## Point defects in crystals that contain boron, maximum gap near the Fermi level and substitution energy from calculation

The maximum gap near the Fermi level and substitution energy of 13 point defects in crystals that contain boron were calculated with PBEsol in GPAW and are tabulated below.

| crystal | crystal structure | defect | max. gap near the Fermi level (eV) | substitution energy (eV) |
|---|---|---|---|---|
| GaBAs2 | R3m | Si-doped, cell of 28 atoms | 0.296 | 0.78 |
| AlB2Sb2As | P3m1 | P-doped, cell of 24 atoms | 0.559 | -0.57 |
| Mg3B2O6 | Pnnm | Cu-doped, cell of 44 atoms | 3.335 | 5.13 |
| BPO4 | I-4 | As-doped, cell of 30 atoms | 5.379 | 3.88 |
| SrB4S7 | Pmn2_1 | La-doped, cell of 48 atoms | 2.128 | 0.75 |
| Al2B3P5 | Cm | Si-doped, cell of 30 atoms | 0.427 | 0.53 |
| B12AsP | R3m | Si-doped, cell of 56 atoms | 2.075 | 3.83 |
| MnMoB2O6 | R-3 | Ta-doped, cell of 40 atoms | 0.685 | -3.12 |
| Al2B3N5 | Cm | Ge-doped, cell of 30 atoms | 2.505 | 4.32 |
| CuBS2 | I-42d | Ge-doped, cell of 32 atoms | 0.868 | 1.83 |
| Li3BS3 | Pnma | Be-doped, cell of 28 atoms | 2.722 | 0.66 |
| BN | Cmc2_1 | C-doped, +1% biaxial strain in the (11-20) plane, cell of 32 atoms | 4.448 | 4.54 |
| Al3BAs4 | Amm2 | Si-doped, cell of 32 atoms | 0.299 | -0.82 |

Si-doped GaBAs2 has the smallest maximum gap near the Fermi level (0.296 eV), and As-doped BPO4 the largest (5.379 eV). The substitution energy broadly follows the maximum gap near the Fermi level: crystals whose maximum gap near the Fermi level is larger mostly have a higher substitution energy. Ta-doped MnMoB2O6 departs from this: its maximum gap near the Fermi level is larger than that of Si-doped GaBAs2 (0.685 eV against 0.296 eV), yet its substitution energy is lower (-3.12 eV against 0.78 eV). The tendency likewise fails for Be-doped Li3BS3 and Si-doped B12AsP, since Be-doped Li3BS3 combines the larger maximum gap near the Fermi level, 2.722 eV against 2.075 eV, with a lower substitution energy, 0.66 eV against 3.83 eV. The 4 crystals that contain arsenic have a mean maximum gap near the Fermi level of 0.807 eV, the others one of 2.500 eV.

The energies refer to neutral defects and to the exchange of atoms with the pure elements.